### Ionisation energy and band gap of single layers: calculated values

Scope: 13 single layers. Quantities: ionisation energy and band gap. Method: HSE06@PBE, run in GPAW 26.7.0. The geometries used here come from an earlier relaxation with r2SCAN.

```
crystal	ionisation energy (eV)	band gap (eV)
ZrCl2	4.70	1.15
Pb8SeS7	4.83	2.21
InF	5.27	2.44
Bi2Sb2Te3Se3	5.47	0.78
Nb2WSe6	5.48	0.44
In2Sb4Te3Se6	5.63	0.61
Al6TeSe5	5.65	2.68
As	5.76	2.23
SbI3	6.57	2.83
Pt3Se2S4	6.59	2.33
PbI2	6.88	3.19
BiCl3	8.37	4.29
AlCl3	8.91	7.12
```

Crystals with a larger band gap mostly have a higher ionisation energy as well. The tendency does not hold for ZrCl2 and Nb2WSe6. Although ZrCl2 has the larger band gap, 1.15 eV against 0.44 eV, its ionisation energy of 4.70 eV is lower than the 5.48 eV of Nb2WSe6.

Another deviation occurs between Pb8SeS7 and In2Sb4Te3Se6. The band gap is larger for Pb8SeS7 (2.21 eV) than for In2Sb4Te3Se6 (0.61 eV), whereas the ionisation energy is lower for Pb8SeS7 (4.83 eV) than for In2Sb4Te3Se6 (5.63 eV). The ionisation energy ranges from 4.70 eV for ZrCl2 to 8.91 eV for AlCl3. Mean ionisation energy: 7.33 eV for the 3 crystals that contain chlorine, 5.81 eV for the rest.